We calculated density of states near the Fermi level, mean nearest-neighbour distance and band gap for 9 crystals that contain caesium with PBE, running GPAW. The values follow.

```
crystal                    DOS within 0.2 eV of the Fermi level (states/eV per atom)  mean nearest-neighbour distance (Å)  band gap (eV)
Cs2BaHfS4 (P-3m1)                                                               0.83                               2.9868          0.000
CsB2C6 (Amm2)                                                                   0.23                               1.6607          0.000
CsTlF3 (cubic perovskite)                                                       0.20                               2.5900          0.000
Cs2LiGaI6 (P4/mmm)                                                              0.26                               3.1001          0.000
Cs2AuF4 (I4/mmm)                                                                0.41                               2.4577          0.000
CsZr2P2 (I4/mmm)                                                                0.51                               2.8949          0.000
Cs2CuF6 (Fm-3m)                                                                 0.60                               2.1787          0.000
Cs2ZrAsP (Immm)                                                                 1.14                               2.9837          0.000
Cs2AlAuI6 (P4/mmm)                                                              0.10                               3.0929          0.000
```

In these data, density of states near the Fermi level does not follow mean nearest-neighbour distance in any clear way. Mean nearest-neighbour distance ranges from 1.6607 Å for CsB2C6 to 3.1001 Å for Cs2LiGaI6.